### Mean nearest-neighbour distance and formation energy of crystals that contain lithium

The mean nearest-neighbour distance and formation energy of 10 crystals that contain lithium are shown below. They were computed with VASP at the r2SCAN level.

```
crystal,mean nearest-neighbour distance (Å),formation energy (eV/atom)
Cs2LiLaF6 (Fm-3m),2.37,-3.572
LiTiSnBiO6 (R3),2.02,-2.201
Li4Nb4SO7 (Cm),2.10,-2.447
LiMgAuSn (F-43m),2.87,-0.434
LiHf2FeO6 (Amm2),1.95,-2.765
LiLaCdAs2 (Pmmm),2.83,-0.878
Ba3LiN (P6_3/mmc),3.00,-0.393
LiGaSe2 (Pna2_1),2.44,-1.066
LiSiPb (P6_3/mmc),2.90,0.128
Li2BrCl (Fd-3m),2.62,-1.955
```

Crystals with a larger mean nearest-neighbour distance mostly have a higher formation energy as well. Compare Cs2LiLaF6 and LiTiSnBiO6. The mean nearest-neighbour distance is 2.37 Å for Cs2LiLaF6 and 2.02 Å for LiTiSnBiO6. The formation energy is −3.572 eV/atom for Cs2LiLaF6 and −2.201 eV/atom for LiTiSnBiO6. So Cs2LiLaF6 has the larger mean nearest-neighbour distance but the lower formation energy. The mean nearest-neighbour distance of Ba3LiN is 3.00 Å. This is the largest value in the table. The mean nearest-neighbour distance of LiHf2FeO6 is the smallest, at 1.95 Å.